Calculated density and volume per atom for crystals that contain tellurium

This brief covers 7 crystals that contain tellurium. The density and volume per atom in the table come from my LDA calculations in CP2K. The mean atomic mass is not a calculated result. It follows directly from the formula.

| crystal | structure | mean atomic mass (u) | density (g/cm³) | volume per atom (Å³) |
|---|---|---|---|---|
| MgZnCd2Te4 | Pm | 103.11 | 5.39 | 31.78 |
| InSbTe2Se | C2/m | 114.15 | 6.63 | 28.61 |
| CuBiTe2 | R3m | 131.93 | 7.02 | 31.20 |
| Ga2Sb2Te3Se3 | C2/m | 100.27 | 6.25 | 26.66 |
| Mg5ZnTe6 | P-31m | 79.38 | 5.20 | 25.34 |
| AlBiSb2Te6 | R3m | 124.51 | 6.81 | 30.35 |
| Bi3SbTe6 | Pm | 151.43 | 7.57 | 33.23 |

As a rule, the density is higher where the mean atomic mass is higher, with some exceptions. MgZnCd2Te4 and Ga2Sb2Te3Se3 do not fit the tendency. With 103.11 u against 100.27 u, MgZnCd2Te4 has the higher mean atomic mass, while its density of 5.39 g/cm³ is lower than the 6.25 g/cm³ of Ga2Sb2Te3Se3.

Although its atoms are heavier, MgZnCd2Te4 is less dense than Ga2Sb2Te3Se3 because they take up more room: 31.78 Å³ per atom against 26.66 Å³. Density is mean atomic mass over volume per atom, so this accounts for the difference. The 3 crystals that contain bismuth have a mean density of 7.13 g/cm³. The others average 5.87 g/cm³.